Crystals that contain indium compared by elastic constant C44 and effective electron mass

The table below lists the elastic constant C44 and effective electron mass of 7 crystals that contain indium. All values were calculated with optB88-vdW in SIESTA.

```json
[
  {"crystal": "Ga3InSe2S2", "structure": "P3m1", "C44 (GPa)": 9, "electron mass (mₑ)": 0.111},
  {"crystal": "GaInS2", "structure": "R3m", "C44 (GPa)": 10, "electron mass (mₑ)": 0.133},
  {"crystal": "In2SeS", "structure": "R3m", "C44 (GPa)": 12, "electron mass (mₑ)": 0.083},
  {"crystal": "GaInS2", "structure": "P-6m2", "C44 (GPa)": 14, "electron mass (mₑ)": 0.139},
  {"crystal": "Mg2InAgSe4", "structure": "I-42m", "C44 (GPa)": 19, "electron mass (mₑ)": 0.137},
  {"crystal": "InF3", "structure": "R-3c", "C44 (GPa)": 37, "electron mass (mₑ)": 0.506},
  {"crystal": "Y2InN3", "structure": "P-3m1", "C44 (GPa)": 72, "electron mass (mₑ)": 0.424}
]
```

Crystals with a higher elastic constant C44 mostly have a larger effective electron mass as well, though this is a tendency and not a strict rule. The trend does not hold for In2SeS and Ga3InSe2S2. The elastic constant C44 is 12 GPa for In2SeS and 9 GPa for Ga3InSe2S2, while the effective electron mass is 0.083 mₑ and 0.111 mₑ respectively, so the effective electron mass of In2SeS is smaller. Averaged over the 4 crystals that contain sulfur, the elastic constant C44 is 11 GPa. For the remaining crystals the mean is 43 GPa.